Notes on crystals of space group Pna2_1 that contain oxygen: band gaps

The table below covers 7 crystals of space group Pna2_1 that contain oxygen. Its columns give the band gaps. None of these values was measured. They come from LDA calculations in GPAW. The structures used here come from an earlier relaxation with PBEsol. The mean atomic mass is not a calculated result. It follows from the formula.

```
crystal	mean atomic mass (u)	band gap (eV)
LiAlO2	16.48	5.0
LiGaO2	27.17	3.3
NaGaO2	31.18	2.9
NbAsO4	38.64	2.6
NbPO4	31.31	2.0
AlAgO2	41.71	0.8
GaCuO2	41.32	0.2
```

Compare the band gap with the mean atomic mass. On the whole, a larger band gap comes with a lower mean atomic mass. Take NbAsO4 and NbPO4. The band gap of NbAsO4 is larger, 2.6 eV against 2.0 eV. But its mean atomic mass is higher, 38.64 u against 31.31 u. Of all crystals here, LiAlO2 has the largest band gap: 5.0 eV. GaCuO2 has the smallest band gap: 0.2 eV.